Calculated lattice parameter b, density and volume per atom for crystals of space group Cm that contain tellurium

For 10 crystals of space group Cm that contain tellurium we calculated the lattice parameter b, density and volume per atom with PBE+D3 in SIESTA, and the table collects the results. The mean atomic mass is just the formula's atomic masses averaged, so it is not an output of the calculations.

```
crystal        b (Å)  density (g/cm³)  mean atomic mass (u)  volume per atom (Å³)
In3Sb3Te4SeS4  4.089              5.7                 95.16                  27.9
In3Sb3Te5SeS3  4.178              5.9                101.53                  28.7
Be3Cd4Te6Se    4.242              5.6                 94.37                  28.0
Zn3PbTe2Se2    4.252              5.8                102.06                  29.1
BiSbTe2S       4.282              6.6                123.60                  31.2
BiSbTe2Se      4.329              6.8                132.98                  32.3
GeSnSb4Te8     4.355              6.2                121.37                  32.3
Mg3Cd4Te6Se    4.567              4.9                 97.65                  33.4
Cd4Hg3Te6Se    4.606              6.6                135.43                  34.2
Cd5Pb3Te8      4.614              6.5                137.78                  35.0
```

As a rough pattern, crystals with a larger volume per atom also tend to have a larger lattice parameter b, though not every pair follows it. In3Sb3Te5SeS3 and Be3Cd4Te6Se go against the trend. In3Sb3Te5SeS3 has the larger volume per atom of the two (28.7 Å³ versus 28.0 Å³), but its lattice parameter b of 4.178 Å is smaller than the 4.242 Å we get for Be3Cd4Te6Se. Of all the crystals here, Cd5Pb3Te8 has the largest lattice parameter b, at 4.614 Å, and In3Sb3Te4SeS4 has the smallest, at 4.089 Å.